Table of maximum atomic spin moment and band gap for crystals that contain potassium

Below, the maximum atomic spin moment and band gap are listed for 8 crystals that contain potassium. These values were obtained from calculations with PBE in SIESTA 5.4.2. All structures used here had first been relaxed with PBEsol. The mean atomic mass is not a result of the calculations but follows directly from the formula.

```
crystal                   max. spin moment of an atom (μB)  band gap (eV)  mean atomic mass (u)
KMnFeAs2 (Cmme)                                       1.80           0.00                    60
Rb2KFeF6 (Fm-3m)                                      4.18           1.68                    38
KMo2O4 (spinel)                                       2.02           0.00                    42
KLiMn2O4 (Pmm2)                                       3.60           0.60                    27
KVCuN2 (P-4m2)                                        0.91           0.00                    36
K3MoBr6 (Fm-3m)                                       2.55           1.42                    69
CsKMnH6 (F-43m)                                       2.82           2.58                    26
KMnF3 (cubic perovskite)                              4.52           2.62                    30
```

Where the band gap is larger, the maximum atomic spin moment is mostly larger too. An exception is seen with K3MoBr6 and KLiMn2O4: K3MoBr6 has the larger band gap (1.42 eV against 0.60 eV), yet its maximum atomic spin moment (2.55 μB) is smaller than that of KLiMn2O4 (3.60 μB).

Band gaps calculated with PBE are usually smaller than measured ones.